This report covers 8 crystals that contain germanium. Their elastic constant C44 and elastic constant C12 were obtained from PBE calculations carried out in CP2K and are given in the following table. The mean atomic mass is given by the composition and is therefore independent of the calculations reported here.

| crystal | structure | mean atomic mass (u) | C44 (GPa) | C12 (GPa) |
|---|---|---|---|---|
| RhGe | CsCl type | 88 | 42 | 183 |
| Ge7Sn | P3m1 | 78 | 33 | 33 |
| SiGe7 | P3m1 | 67 | 40 | 34 |
| Cu3Ge | Cu3Au type | 66 | 45 | 99 |
| CoGe | CsCl type | 66 | 28 | 112 |
| Zn2GePbO6 | R3 | 51 | 54 | 126 |
| LaTaGe2O8 | I-4m2 | 49 | 50 | 50 |
| HfZn2GeO6 | R3 | 48 | 87 | 146 |

The highest elastic constant C44 in the table belongs to HfZn2GeO6 (87 GPa), the lowest to CoGe (28 GPa). Where the elastic constant C44 is higher, the mean atomic mass is usually lower. The comparison of RhGe with CoGe runs against this tendency. Although the elastic constant C44 of RhGe is higher, at 42 GPa compared with 28 GPa, its mean atomic mass of 88 u is higher than the 66 u of CoGe.